### Table of change in volume per atom and distance to the site's neighbours for a set of point defects in crystals that contain carbon

Here are 10 point defects in crystals that contain carbon with their change in volume per atom and distance to the site's neighbours. Every value was computed with MACE-MPA-0, and the runs were done in MACE 0.3.16.

| crystal | crystal structure | defect | change in volume (%) | mean distance to neighbours (Å) |
|---|---|---|---|---|
| Zr2CS | P6_3/mmc | P-doped, cell of 32 atoms | 0.0 | 2.6653 |
| Nb2CN | Imm2 | 25% S | 4.6 | 2.3980 |
| Hf2TiCN2 | P-3m1 | Zr-doped, cell of 24 atoms | 0.5 | 2.2993 |
| Nb4C3N | P-6m2 | 25% W | -3.5 | 2.2118 |
| Nb5C2N3 | P-6m2 | 20% Ti | -1.9 | 2.2073 |
| Al3InC3 | P-6m2 | 16.7% Sn | 4.1 | 2.1766 |
| Sc4C3 | I-43d | Ti-doped, cell of 56 atoms | -0.6 | 2.1063 |
| Si4PbC5 | R3m | B-doped, cell of 30 atoms | 0.1 | 1.9765 |
| SiC | R3m | N-doped, cell of 40 atoms | -0.5 | 1.9496 |
| La2C3 | I-43d | P-doped, cell of 40 atoms | 1.8 | 1.7730 |

The distance to the site's neighbours spans from 1.7730 Å for P-doped La2C3 up to 2.6653 Å for P-doped Zr2CS. There is no clear link between the change in volume per atom and the distance to the site's neighbours in these results.